For 19 crystals that contain platinum, the volume per atom and formation energy were calculated with PBE+U using VASP. The values are given below. The mean atomic mass in the table is not a result of the calculations but follows directly from the formula.

| crystal | structure | volume per atom (Å³) | formation energy (eV/atom) | mean atomic mass (u) |
|---|---|---|---|---|
| GdPt2Si | Pnma | 18.1 | -1.11 | 143.9 |
| FePtSn2O6 | Cmmm | 12.7 | -1.66 | 58.4 |
| Gd2NiPtP2 | Pmc2_1 | 18.6 | -1.25 | 105.0 |
| GdCd2Pt9 | P4/mbm | 18.1 | -0.36 | 178.1 |
| CaGdPt2B2 | Pmc2_1 | 17.4 | -0.59 | 101.5 |
| MgVPtO4 | Imma | 11.8 | -1.94 | 47.8 |
| GdPt2C | P6_222 | 16.7 | -0.47 | 139.9 |
| CaGdPtSi3 | Fmmm | 20.3 | -0.88 | 79.4 |
| Ba6V5PtO18 | P1 | 13.5 | -2.74 | 52.1 |
| Ba3CrPtO6 | C2/c | 16.2 | -2.39 | 68.6 |
| Gd2Pt2Ge | Fdd2 | 21.4 | -1.02 | 155.5 |
| LiNiPtF6 | P4_2nm | 11.9 | -2.13 | 41.6 |
| Rb3VPtO4 | Cmcm | 20.3 | -1.65 | 62.9 |
| Na2CrPtF7 | Cc | 14.1 | -2.46 | 38.7 |
| EuIn4Pt4 | P6_3/mmc | 21.4 | -0.55 | 154.6 |
| Gd3Pt4Ge6 | P2_1/m | 19.7 | -0.87 | 129.8 |
| Gd3Tb2Pt3 | P6_3/mcm | 24.9 | -0.94 | 171.9 |
| CsMnPtF5 | Imma | 18.3 | -2.42 | 59.7 |
| Sr7NiPt2O12 | R32 | 14.7 | -2.45 | 57.0 |

The highest formation energy in the table is found for GdCd2Pt9 (-0.36 eV/atom), and the lowest formation energy for Ba6V5PtO18 (-2.74 eV/atom). Where a crystal has a higher formation energy than another, its mean atomic mass is in most cases higher as well. Exceptions exist, such as CaGdPt2B2 compared with GdPt2Si. The formation energy of CaGdPt2B2 (-0.59 eV/atom) is higher than that of GdPt2Si (-1.11 eV/atom), but its mean atomic mass (101.5 u) is lower than 143.9 u. The mean formation energy is -0.83 eV/atom for the 9 crystals that contain gadolinium and -2.04 eV/atom for all others in the table.